This table contains calculated band gap and formation energy for 11 crystals of space group C2/m that contain oxygen. Method: PBE+D3(BJ). Code: GPAW.

| crystal | band gap (eV) | formation energy (eV/atom) |
|---|---|---|
| CrNiO4 | 0.000 | −1.16 |
| Sb2Te2O | 0.000 | −0.47 |
| Sb4TeSeO4 | 0.000 | −0.87 |
| NiPtO4 | 0.468 | −0.53 |
| P2TeO8 | 1.083 | −1.47 |
| Hg6Si2O7 | 1.434 | −1.27 |
| Y4TeSeO4 | 1.445 | −3.11 |
| ZnSnO3 | 1.547 | −1.48 |
| MgCdH4O4 | 2.470 | −1.41 |
| ZnSiO3 | 2.602 | −2.01 |
| TiZnO3 | 2.940 | −2.28 |

Mean band gap: 2.363 eV for the 3 crystals that contain zinc, 0.863 eV for the rest. A higher formation energy mostly goes with a smaller band gap in these crystals. A deviation: NiPtO4 has formation energy −0.53 eV/atom and band gap 0.468 eV, while CrNiO4 has formation energy −1.16 eV/atom and band gap 0.000 eV. Although the formation energy of NiPtO4 is higher, its band gap is larger. Calculations of this kind do not show whether all of these crystals can be made. Some of them exist only on paper.